Below are 10 films with (001) faces with their band gap, surface energy, electron affinity and ionisation energy. The values come from calculations with PBE, run in GPAW 26.7.0.

```
crystal       crystal structure    film  band gap (eV)  surface energy (J/m²)  electron affinity (eV)  ionisation energy (eV)
CsCl(001)             rock salt   7.1 Å          4.620                    0.1                     1.1                     5.8
SnF2(001)              P4_12_12   8.5 Å          3.921                    0.0                     2.0                     5.9
TiO2(001)                  C2/m  19.0 Å          2.502                    0.4                     4.4                     6.9
TlBr(001)             rock salt  16.9 Å          2.423                    0.1                     3.0                     5.4
SrO(001)              rock salt  10.4 Å          2.387                    0.5                     1.2                     3.6
NaBiSe2(001)              Fd-3m   6.0 Å          1.654                    0.2                     3.3                     4.9
KSbS2(001)                 C2/c  11.9 Å          1.472                    0.1                     3.3                     4.8
RuP4(001)                   P-1  11.7 Å          0.247                    1.4                     4.7                     5.0
MoSBr(001)                F-43m   5.0 Å          0.244                    0.3                     4.6                     4.8
CoSbS(001)                P2_13   8.8 Å          0.150                    0.8                     4.6                     4.7
```

- A larger band gap goes with a higher ionisation energy in most cases here.
- Compare SrO(001) and RuP4(001). The band gap is larger for SrO(001) (2.387 eV) than for RuP4(001) (0.247 eV). The ionisation energy is lower for SrO(001) (3.6 eV) than for RuP4(001) (5.0 eV).
- Of these crystals, TiO2(001) has the highest ionisation energy, at 6.9 eV. SrO(001) has the lowest ionisation energy, at 3.6 eV.
- Compare TlBr(001) and SrO(001). Their band gap is almost equal (2.423 eV and 2.387 eV), but their ionisation energy is not (5.4 eV and 3.6 eV).